## Crystals of space group P4/mmm: Young's modulus and transverse speed of sound

The following table contains calculated Young's modulus and transverse speed of sound for 8 crystals of space group P4/mmm. The calculations used PET-MAD-S 1.6 as implemented in UPET 0.3.1.

```
crystal	Young's modulus (GPa)	transverse speed of sound (km/s)
Ti3Zn2W	121.49	2.4
TiVC2	403.29	5.6
Ga5InN6	334.16	4.2
Ta2Al5Cu	262.74	3.8
ZrHfC2	393.56	4.2
CaHgF4	85.14	2.2
La2MgCdAg4	10.91	0.7
ThY	54.62	1.6
```

In general, the transverse speed of sound is higher where the Young's modulus is higher. The highest and lowest values of the Young's modulus are those of TiVC2 (403.29 GPa) and La2MgCdAg4 (10.91 GPa).